Crystals of space group Pnma that contain tin: density and band gap

The table lists the density and band gap of 10 crystals of space group Pnma that contain tin. All values were calculated with PBEsol in the unnamed code.

| crystal | density (g/cm³) | band gap (eV) |
|---|---|---|
| Rh2Sn | 11.6 | 0.00 |
| Ni3Sn2 | 9.4 | 0.00 |
| NiSn | 9.1 | 0.00 |
| SnTeO4 | 4.9 | 1.49 |
| Sn2S3 | 4.8 | 0.40 |
| SnSeO4 | 4.7 | 2.67 |
| CsSnBr3 | 4.6 | 2.25 |
| SrSnS3 | 4.5 | 0.67 |
| SnSO4 | 4.3 | 3.89 |
| CsSnCl3 | 3.8 | 3.02 |

The density generally decreases with increasing band gap. This holds for most, though not necessarily all, of the crystals. The trend does not hold for SnSeO4 and SrSnS3. SnSeO4 has a larger band gap than SrSnS3 (2.67 eV and 0.67 eV). Its density of 4.7 g/cm³ is still higher than the 4.5 g/cm³ of SrSnS3.